## Computed net spin moments per atom across crystals that contain manganese

For 11 crystals that contain manganese, the net spin moments per atom were calculated with PBE using SIESTA 5.4.2, and the table gives the results. Structures come from a prior relaxation with PBEsol. No calculation enters the mean atomic mass, which the formula alone fixes.

<table>
<tr><th>crystal</th><th>structure</th><th>mean atomic mass (u)</th><th>net moment per atom (μB)</th></tr>
<tr><td>Mn3CoO4</td><td>R-3m</td><td>36.0</td><td>2.018</td></tr>
<tr><td>HfMn5O6</td><td>P-6</td><td>45.8</td><td>1.702</td></tr>
<tr><td>MnNi2O4</td><td>spinel</td><td>33.8</td><td>0.981</td></tr>
<tr><td>MnFeW2Si4</td><td>Pmm2</td><td>73.9</td><td>0.245</td></tr>
<tr><td>MnMo</td><td>Cmmm</td><td>75.4</td><td>0.682</td></tr>
<tr><td>Mn2NiCuBiSb</td><td>Pmm2</td><td>93.8</td><td>1.459</td></tr>
<tr><td>Ti2MnCoO6</td><td>R3</td><td>30.6</td><td>0.731</td></tr>
<tr><td>SrMnOsO4</td><td>I4mm</td><td>56.7</td><td>0.699</td></tr>
<tr><td>MnFe2Ni3B6</td><td>Amm2</td><td>34.0</td><td>0.218</td></tr>
<tr><td>MnP</td><td>NiAs type</td><td>43.0</td><td>0.660</td></tr>
<tr><td>MnNiO2</td><td>R-3m</td><td>36.4</td><td>0.000</td></tr>
</table>

The largest net spin moment per atom in the table belongs to Mn3CoO4, at 2.018 μB, and the smallest to MnNiO2, at 0.000 μB. Across the table, the net spin moment per atom says little about the mean atomic mass.